A comparison of formation energy and density of states near the Fermi level in crystals of two elements

The 9 crystals of two elements considered here were each calculated with PBEsol, using Quantum ESPRESSO, and their formation energy and density of states near the Fermi level are collected in the table.

| crystal | formation energy (eV/atom) | DOS within 0.2 eV of the Fermi level (states/eV per atom) |
|---|---|---|
| NbW7 (P2/m) | -0.04 | 0.42 |
| Pd2Si (P6_3/mmc) | -0.57 | 0.45 |
| ReW3 (Immm) | 0.05 | 0.64 |
| RhRu9 (P-6m2) | 0.00 | 0.83 |
| Tl6Mo (Fm-3m) | 0.54 | 0.98 |
| Al3Co4 (I4/mmm) | -0.21 | 1.00 |
| K2Br3 (R-3c) | -1.31 | 1.01 |
| FeAs (P6_3/mmc) | 0.26 | 1.29 |
| Sc3Sn (Cu3Au type) | -0.47 | 1.96 |

Within this set, the formation energy offers no reliable guide to the density of states near the Fermi level. Of all entries, Tl6Mo has the highest formation energy and K2Br3 the lowest formation energy, at 0.54 eV/atom and -1.31 eV/atom respectively.